## Data set: films that contain oxygen and their work function and surface energy

Each row of the table is one of 9 films that contain oxygen. The columns give work function and surface energy, calculated with WC and the program SIESTA 5.4.2.

| crystal | crystal structure | film | work function (eV) | surface energy (J/m²) |
|---|---|---|---|---|
| TiWO4(100) | I-4m2 | 7.7 Å | 3.80 | 1.1 |
| VO2(001) | P4_2/mnm | 5.6 Å | 4.66 | 1.3 |
| Ti2O3(0001) | R-3c | 6.9 Å | 2.64 | 2.0 |
| CrO2(001) | P4_2/mnm | 7.2 Å | 5.81 | 1.9 |
| Rh2O3(0001) | R-3c | 4.7 Å | 5.22 | 1.5 |
| CuO(101) | P4_2/mmc | 5.1 Å | 5.86 | 0.8 |
| WO2(100) | rutile | 10.0 Å | 5.77 | 1.9 |
| MoO2(001) | P4_2/mnm | 5.4 Å | 4.13 | 1.5 |
| HfWO4(010) | Pmmm | 17.1 Å | 3.35 | 1.2 |

Look at the column for the work function. Its largest entry, 5.86 eV, is that of CuO(101). Its smallest entry, 2.64 eV, is that of Ti2O3(0001). Now we compare the work function with the surface energy. In this table, no clear relation between them can be seen.